Crystals of space group P2_1/c and their volume per atom, maximum atomic spin moment and formation energy

For 9 crystals of space group P2_1/c, the volume per atom, maximum atomic spin moment and formation energy were calculated with PBE+U. The program used was VASP 6.6.1. The table below shows the results. The column with the mean atomic mass was not calculated. It is obtained from the formula of each crystal. This type of calculation does not establish that all of these crystals can be made, and some of them have never existed outside calculations.

| crystal | volume per atom (Å³) | mean atomic mass (u) | max. spin moment of an atom (μB) | formation energy (eV/atom) |
|---|---|---|---|---|
| MnHgF5 | 15.39 | 50 | 3.8 | -2.285 |
| Li2FeC2O6 | 13.37 | 17 | 3.8 | -2.026 |
| Ca2FeReO6 | 12.06 | 42 | 3.7 | -2.567 |
| VCrBeO4 | 9.70 | 25 | 2.9 | -2.653 |
| NaCr3O2F6 | 11.74 | 27 | 2.9 | -2.826 |
| Cs2KCoO3 | 22.98 | 59 | 2.9 | -1.489 |
| CoAu2F8 | 15.46 | 55 | 2.8 | -1.675 |
| LiYCrO4 | 12.98 | 30 | 2.0 | -2.810 |
| Mg2V2CdO8 | 15.16 | 30 | 0.0 | -2.501 |

The formation energy does not follow the maximum atomic spin moment in any clear way for these crystals.